### Calculated maximum zone-centre phonon frequency without LO shift and basal-plane thermal expansion coefficient at 300 K of crystals that contain boron

Table entries give the maximum zone-centre phonon frequency without LO shift and basal-plane thermal expansion coefficient at 300 K for 8 crystals that contain boron. These values come from PBEsol calculations carried out in Quantum ESPRESSO.

| crystal | structure | max. phonon at Γ, no LO shift (cm⁻¹) | basal-plane thermal expansion coefficient at 300 K (×10⁻⁶/K) |
|---|---|---|---|
| B3PN2 | I-4m2 | 1036 | 2.73 |
| AlBAsN | R3m | 864 | 4.35 |
| GaBAs2 | P-4m2 | 609 | 5.19 |
| B2PN | P3m1 | 965 | 5.61 |
| AlB2 | P6/mmm | 985 | 5.73 |
| B2AsN | P-4m2 | 835 | 6.42 |
| InBN2 | P-4m2 | 881 | 7.31 |
| InB2N3 | P3m1 | 1212 | 10.17 |

The maximum zone-centre phonon frequency without LO shift ranges from 609 cm⁻¹ for GaBAs2 to 1212 cm⁻¹ for InB2N3. The basal-plane thermal expansion coefficient at 300 K does not follow the maximum zone-centre phonon frequency without LO shift in any evident way.